The table covers 15 copper interstitials. Its columns give the maximum gap near the Fermi level and maximum shift of a host atom, computed with PBE+D3(BJ) in VASP.

| crystal | crystal structure | defect | max. gap near the Fermi level (eV) | max. shift of a host atom (Å) |
|---|---|---|---|---|
| Mo2TeSe3 | P3m1 | Cu interstitial, cell of 25 atoms | 0.258 | 0.1 |
| HfSe2 | CdI2 type | Cu interstitial, cell of 28 atoms | 0.276 | 0.0 |
| Mo2TeS3 | P3m1 | Cu interstitial, cell of 25 atoms | 0.281 | 0.2 |
| Se | P3_221 | Cu interstitial, cell of 28 atoms | 0.290 | 0.4 |
| Hf2TiS6 | C2/m | Cu interstitial, cell of 28 atoms | 0.329 | 0.1 |
| Sb4Te4SeS | Pm | Cu interstitial, cell of 31 atoms | 0.386 | 0.3 |
| WSeS | P-3m1 | Cu interstitial, +1.5% biaxial strain in the (0001) plane, cell of 25 atoms | 0.409 | 0.1 |
| W3MoS8 | P-6m2 | Cu interstitial, cell of 49 atoms | 0.519 | 0.2 |
| WMoS4 | P-6m2 | Cu interstitial, cell of 25 atoms | 0.526 | 0.2 |
| HfSeS | P3m1 | Cu interstitial, cell of 28 atoms | 0.533 | 0.1 |
| WMo2Se3S3 | Cm | Cu interstitial, cell of 28 atoms | 0.598 | 0.1 |
| W4Se7S | P3m1 | Cu interstitial, cell of 37 atoms | 0.616 | 0.3 |
| ZrHfI2N2 | R3m | Cu interstitial, cell of 25 atoms | 0.623 | 0.1 |
| Al4Se3S | P3m1 | Cu interstitial, cell of 33 atoms | 0.726 | 0.2 |
| HfS2 | CdI2 type | Cu interstitial, +1.5% biaxial strain in the (0001) plane, cell of 28 atoms | 0.884 | 0.1 |

Do not look for a pattern between maximum gap near the Fermi level and maximum shift of a host atom here. The table shows none.